Minimum direct gaps of crystals that contain sulfur

For 11 crystals that contain sulfur the table gives minimum direct gaps. The numbers were calculated with MS2, run in GPAW 26.7.0. The crystal structures were relaxed beforehand with PBEsol, a different method from the one used here. Mean atomic mass is read off the composition, so it is not a result of the runs.

<table>
<tr><th>crystal</th><th>structure</th><th>minimum direct gap (eV)</th><th>mean atomic mass (u)</th></tr>
<tr><td>NbCu3S4</td><td>P-43m</td><td>2.3</td><td>51.5</td></tr>
<tr><td>TaCu3Se2S2</td><td>Cmm2</td><td>2.2</td><td>74.2</td></tr>
<tr><td>MgZn5S6</td><td>P3m1</td><td>2.7</td><td>45.3</td></tr>
<tr><td>Li2WGeS6</td><td>R3</td><td>0.3</td><td>46.3</td></tr>
<tr><td>AlGaS3</td><td>Cm</td><td>1.8</td><td>38.6</td></tr>
<tr><td>CdS2</td><td>Pa-3</td><td>2.0</td><td>58.8</td></tr>
<tr><td>AlCo3SnS2</td><td>R-3m</td><td>0.7</td><td>55.2</td></tr>
<tr><td>MgZnHg2S4</td><td>Pmm2</td><td>1.0</td><td>77.4</td></tr>
<tr><td>CdZnS2</td><td>P-4m2</td><td>1.8</td><td>60.5</td></tr>
<tr><td>AlCuS2</td><td>P6_3/mmc</td><td>1.9</td><td>38.7</td></tr>
<tr><td>GaCuS2</td><td>P6_3/mmc</td><td>0.9</td><td>49.3</td></tr>
</table>

The largest minimum direct gap belongs to MgZn5S6, at 2.7 eV, and the smallest minimum direct gap to Li2WGeS6, at 0.3 eV. Sorting by mean atomic mass does not put the minimum direct gap in any recognisable order.